### Calculated volume per atom and density for crystals that contain platinum

This page collects the calculated volume per atom and density of 10 crystals that contain platinum, obtained with PET-OMat-S in UPET. Mean atomic mass is fixed by the formula and is not a result of the calculations.

| crystal | structure | volume per atom (Å³) | mean atomic mass (u) | density (g/cm³) |
|---|---|---|---|---|
| Pt7IrSi6Ge2 | Pm | 15.6 | 117 | 12.487 |
| Au2Pt | Cmcm | 17.1 | 196 | 19.100 |
| AgPtBi2 | P-3m1 | 25.3 | 180 | 11.822 |
| Nb2Al3Pt | P6_3/mmc | 15.9 | 77 | 8.060 |
| NiPd3Pt4Si8 | Pm | 14.9 | 86 | 9.660 |
| YPt2Pb2 | I4/mmm | 25.1 | 179 | 11.838 |
| NiPt5Si3 | Amm2 | 14.4 | 124 | 14.304 |
| V3PtSi4 | Pm | 13.6 | 58 | 7.039 |
| Fe2Ni2Pt3Ir | Pmmm | 13.5 | 126 | 15.438 |
| HoPtBi | half-Heusler | 25.3 | 190 | 12.442 |

Mean atomic mass and density mostly rise together: a higher mean atomic mass usually means a higher density. Compare AgPtBi2 and Pt7IrSi6Ge2: the mean atomic mass of AgPtBi2 is higher (180 u against 117 u), but its density is lower (11.822 g/cm³ against 12.487 g/cm³). The lower density of AgPtBi2 comes from its larger volume per atom: 25.3 Å³, against 15.6 Å³ for Pt7IrSi6Ge2. This outweighs its heavier atoms. At 19.100 g/cm³, the density of Au2Pt is the highest in the table. At 7.039 g/cm³, that of V3PtSi4 is the lowest.